## Calculated lattice parameter a and band gap of crystals of space group F-43m that contain iodine

For each of 6 crystals of space group F-43m that contain iodine, lattice parameter a and band gap are given. These were obtained with PBE, run in GPAW.

| crystal | a (Å) | band gap (eV) |
|---|---|---|
| PbBIF4 | 7.939 | 2.518 |
| SrBIF4 | 8.013 | 4.432 |
| BaBIF4 | 8.223 | 4.904 |
| NaIO4 | 8.298 | 1.940 |
| RbIO4 | 8.548 | 2.204 |
| CuRu2P2I2 | 10.663 | 0.000 |

The largest lattice parameter a is found for CuRu2P2I2 (10.663 Å), the smallest for PbBIF4 (7.939 Å). A tendency is seen: as the lattice parameter a rises, the band gap mostly falls. Compare BaBIF4 (lattice parameter an 8.223 Å, band gap 4.904 eV) with PbBIF4 (lattice parameter a 7.939 Å, band gap 2.518 eV). BaBIF4 has the larger lattice parameter a, yet the larger band gap. BaBIF4 and NaIO4 have nearly the same lattice parameter a (8.223 Å and 8.298 Å), but their band gap differs clearly: 4.904 eV against 1.940 eV. The 3 crystals that contain boron have a mean lattice parameter a of 8.058 Å, the others a mean of 9.170 Å.